**Crystals of space group P4/mmm: elastic constant C11, c-axis phonon-limited resistivity at 300 K and density**

We collect here the elastic constant C11, c-axis phonon-limited resistivity at 300 K and density of 7 crystals of space group P4/mmm. PBEsol calculations in the unnamed code provide every value.

| crystal | C11 (GPa) | c-axis phonon-limited resistivity at 300 K (μΩ cm) | density (g/cm³) |
|---|---|---|---|
| Ta2WMo3 | 456.3 | 4.8 | 14.4 |
| Ti5Ir3 | 239.8 | 118.4 | 11.4 |
| Ti2AlW | 254.4 | 35.6 | 8.1 |
| Al3Co2Ag | 262.9 | 9.8 | 6.6 |
| Ti2Al5W | 183.9 | 53.1 | 5.6 |
| Ti2AlCu | 182.2 | 43.3 | 5.3 |
| Ti5Al4Cu | 198.3 | 43.6 | 4.4 |

Of all entries, Ta2WMo3 shows the highest density (14.4 g/cm³), while Ti5Al4Cu shows the lowest (4.4 g/cm³). The elastic constant C11 and the density mostly rise together in this table. One exception involves Al3Co2Ag and Ti5Ir3. Although Al3Co2Ag has the higher elastic constant C11, with 262.9 GPa against 239.8 GPa, its density of 6.6 g/cm³ is lower than that of Ti5Ir3, 11.4 g/cm³.